Maximum zone-centre phonon frequency without LO shift and density for crystals of four elements

We start from a table of 7 crystals of four elements. For each one it gives the maximum zone-centre phonon frequency without LO shift and density, as calculated with MACE-MPA-0 in MACE.

\begin{tabular}{lrrr}
\hline
crystal & structure & max. phonon at Γ, no LO shift (cm⁻¹) & density (g/cm³) \\
\hline
TiAlBi2O6 & I4/m & 614.2 & 8.408 \\
Li2TaPO6 & R3 & 862.9 & 5.812 \\
AlInSbAs & Pmm2 & 299.0 & 4.774 \\
Ti4AlCdC2 & P-6m2 & 533.6 & 5.089 \\
Ni2Pt2Si3Ge & Pm & 369.6 & 9.733 \\
CoCu2Ag3Sn6 & P-3m1 & 207.7 & 7.995 \\
K6BiSbO8 & P2 & 567.3 & 4.049 \\
\hline
\end{tabular}

In this table, the maximum zone-centre phonon frequency without LO shift and the density show no clear relation. The highest density in the table is that of Ni2Pt2Si3Ge, at 9.733 g/cm³. At the other end stands K6BiSbO8, with 4.049 g/cm³.